We report calculated distance to the site's neighbours and substitution energy for 9 selenium-doped crystals that contain sulfur. Calculations used PBE in GPAW.

\begin{tabular}{lrrrr}
\hline
crystal & crystal structure & defect & mean distance to neighbours (Å) & substitution energy (eV) \\
\hline
ZrSO & P4/nmm & Se-doped, cell of 24 atoms & 2.9494 & 0.564 \\
ZrSiS & P4/nmm & Se-doped, cell of 24 atoms & 2.7562 & 0.545 \\
Hf2S & P6\_3/mmc & Se-doped, cell of 24 atoms & 2.7033 & 0.786 \\
TeS3 & Im-3m & Se-doped, cell of 32 atoms & 2.6422 & -0.017 \\
MnS & rock salt & Se-doped, cell of 32 atoms & 2.6295 & 0.401 \\
Li2CdSnS4 & Pmn2\_1 & Se-doped, cell of 32 atoms & 2.5776 & 0.195 \\
Cu3BiS3 & P2\_12\_12\_1 & Se-doped, cell of 28 atoms & 2.5299 & 0.141 \\
ZnS & P6\_3mc & Se-doped, cell of 48 atoms & 2.4474 & 0.292 \\
NaS2 & I-42d & Se-doped, cell of 24 atoms & 2.2774 & 0.095 \\
\hline
\end{tabular}

- The data show a general trend of distance to the site's neighbours rising with substitution energy.
- Compared with Se-doped TeS3, Se-doped ZnS has a higher substitution energy (0.292 eV against -0.017 eV), while its distance to the site's neighbours is smaller (2.4474 Å against 2.6422 Å).
- Se-doped ZrSO has the largest distance to the site's neighbours in the table (2.9494 Å), and Se-doped NaS2 has the smallest distance to the site's neighbours (2.2774 Å).

The defect energies refer to neutral defects, with atoms exchanged with the pure elements.